# Values of density and band gap across crystals of three elements

For this entry we calculated the density and band gap of 11 crystals of three elements, using PBEsol as implemented in the unnamed plane-wave code.

```
crystal      structure  density (g/cm³)  band gap (eV)
MnGaGe          P4/nmm             7.57           0.00
CrAgO2            R-3m             6.80           0.28
Cr2CuTe4        spinel             6.77           0.00
GeSbTe3            R3m             6.64           0.00
In3HSe           Pm-3m             6.49           0.00
InAgSe2   chalcopyrite             5.79           0.08
MgCd3Te4          Amm2             5.33           0.98
Ba3SiO           Pm-3m             5.12           0.00
CaCd2P2          P-3m1             5.01           0.88
CsSnI3          P4/mbm             4.63           0.29
CaMnF6             R-3             2.97           3.19
```

On the whole, the density goes down as the band gap goes up. Expect some exceptions. An exception to watch for is CrAgO2. Its band gap of 0.28 eV is above the 0.00 eV of Ba3SiO, and still its density (6.80 g/cm³) is higher than that of Ba3SiO (5.12 g/cm³). Another case is MgCd3Te4 against CsSnI3. With 0.98 eV, MgCd3Te4 has a larger band gap than CsSnI3 with 0.29 eV, and still the density of MgCd3Te4, 5.33 g/cm³, is higher than that of CsSnI3, 4.63 g/cm³. The density ranges from 2.97 g/cm³ for CaMnF6 up to 7.57 g/cm³ for MnGaGe.

With PBEsol, calculated band gaps usually come out smaller than measured ones.